The table lists the formation energy and maximum atomic spin moment of 9 crystals that contain yttrium, calculated with PBE+U in VASP 6.6.1. The mean atomic mass column followed directly from each formula and was not calculated.

```
crystal             mean atomic mass (u)  formation energy (eV/atom)  max. spin moment of an atom (μB)
GdY2MoB7 (Cmcm)                     46.1                       −0.57                               6.9
YMn4Co3O12 (Im-3)                   33.9                       −1.95                               3.6
YCr3Fe4O12 (C2/m)                   33.0                       −2.04                               4.3
Sr2Y2Ni4O11 (Cmmm)                  40.2                       −2.21                               1.4
Sr2YNi3O7 (Pmm2)                    42.5                       −2.24                               1.7
YCrSnO5 (P-1)                       42.5                       −2.47                               1.1
Y3Mn4BiO14 (R-3m)                   41.8                       −2.61                               3.2
Sr2YV3O9 (P1)                       37.4                       −3.00                               1.8
YMg2VO6 (Cmcm)                      28.4                       −3.01                               0.0
```

Of all entries, GdY2MoB7 gave the highest formation energy (−0.57 eV/atom) and YMg2VO6 the lowest (−3.01 eV/atom). Crystals with a higher formation energy mostly had a larger maximum atomic spin moment as well.

An exception appeared between Sr2Y2Ni4O11 and Y3Mn4BiO14. The formation energy was −2.21 eV/atom for Sr2Y2Ni4O11 and −2.61 eV/atom for Y3Mn4BiO14, but the maximum atomic spin moment was 1.4 μB and 3.2 μB, so the maximum atomic spin moment of Sr2Y2Ni4O11 was smaller. Likewise, YCrSnO5 showed the higher formation energy (−2.47 eV/atom, compared with −3.00 eV/atom for Sr2YV3O9), while its maximum atomic spin moment was smaller (1.1 μB, compared with 1.8 μB).